**Films with (010) faces compared by mean nearest-neighbour distance, surface energy, work function and density of states near the Fermi level**

Below are calculated values of mean nearest-neighbour distance, surface energy, work function and density of states near the Fermi level for 6 films with (010) faces. The calculations used r2SCAN in the unnamed plane-wave code.

| crystal | crystal structure | film | mean nearest-neighbour distance (Å) | surface energy (J/m²) | work function (eV) | DOS within 0.2 eV of the Fermi level (states/eV per atom) |
|---|---|---|---|---|---|---|
| CoMo2S4(010) | C2/m | 8.0 Å | 2.27 | 1.034 | 4.98 | 0.44 |
| NbWO4(010) | Cmmm | 10.6 Å | 1.96 | 1.416 | 4.58 | 0.43 |
| Fe6Co5Ni(010) | Cmmm | 5.9 Å | 2.42 | 2.623 | 4.90 | 0.66 |
| ZrHfN2(010) | C2/m | 7.9 Å | 2.16 | 2.639 | 4.00 | 0.53 |
| TiW2(010) | Cmmm | 13.5 Å | 2.68 | 2.867 | 4.63 | 0.99 |
| TaWMo2(010) | Cmm2 | 9.1 Å | 2.71 | 3.042 | 4.72 | 0.71 |

The density of states near the Fermi level and the mean nearest-neighbour distance tend to rise together. Some crystals do not follow this. ZrHfN2(010) has a higher density of states near the Fermi level than CoMo2S4(010), at 0.53 states/eV per atom against 0.44 states/eV per atom. Yet its mean nearest-neighbour distance is smaller, at 2.16 Å against 2.27 Å. TaWMo2(010) has the largest mean nearest-neighbour distance in the table, at 2.71 Å. NbWO4(010) has the smallest, at 1.96 Å.